For 9 crystals that contain silver we list here the mean nearest-neighbour distance and density, which were obtained from calculations with PBE, carried out in VASP 6.6.1. The column of mean atomic masses is derived from the formulae and does not depend on the calculations. As is usual for PBE, the volumes here are likely to be slightly larger than measured, and the densities correspondingly slightly too low. Whether all of these crystals can be made is not something these calculations can tell, and several of them are known only on paper.

```json
[
  {"crystal": "AgPt (Pmmn)", "mean atomic mass (u)": 151, "mean nearest-neighbour distance (Å)": 2.7996, "density (g/cm³)": 15.19},
  {"crystal": "KNaAg2Se2 (Cm)", "mean atomic mass (u)": 73, "mean nearest-neighbour distance (Å)": 2.7605, "density (g/cm³)": 4.37},
  {"crystal": "Ag2GePbSe4 (I-4)", "mean atomic mass (u)": 101, "mean nearest-neighbour distance (Å)": 2.5592, "density (g/cm³)": 5.67},
  {"crystal": "In2Ag2Se3S (C2)", "mean atomic mass (u)": 89, "mean nearest-neighbour distance (Å)": 2.5752, "density (g/cm³)": 5.31},
  {"crystal": "Co2AgPd (P-6m2)", "mean atomic mass (u)": 83, "mean nearest-neighbour distance (Å)": 2.6418, "density (g/cm³)": 9.89},
  {"crystal": "Cu2AgSn (P2_1/m)", "mean atomic mass (u)": 88, "mean nearest-neighbour distance (Å)": 2.6822, "density (g/cm³)": 9.02},
  {"crystal": "AlGa3Ag4O8 (P-3m1)", "mean atomic mass (u)": 50, "mean nearest-neighbour distance (Å)": 2.0333, "density (g/cm³)": 6.76},
  {"crystal": "Li2AgF3 (C2/m)", "mean atomic mass (u)": 30, "mean nearest-neighbour distance (Å)": 2.0693, "density (g/cm³)": 4.44},
  {"crystal": "Ag2Pb (P6/mmm)", "mean atomic mass (u)": 141, "mean nearest-neighbour distance (Å)": 2.9632, "density (g/cm³)": 10.36}
]
```

The mean nearest-neighbour distances range from 2.0333 Å for AlGa3Ag4O8 up to 2.9632 Å for Ag2Pb. A tendency can be seen between the two properties, in that a larger mean nearest-neighbour distance usually comes with a higher mean atomic mass. A departure from this tendency is seen for KNaAg2Se2 and Ag2GePbSe4. Of the two, KNaAg2Se2 has the larger mean nearest-neighbour distance, 2.7605 Å compared with 2.5592 Å, whereas its mean atomic mass, 73 u, is lower than the 101 u of Ag2GePbSe4.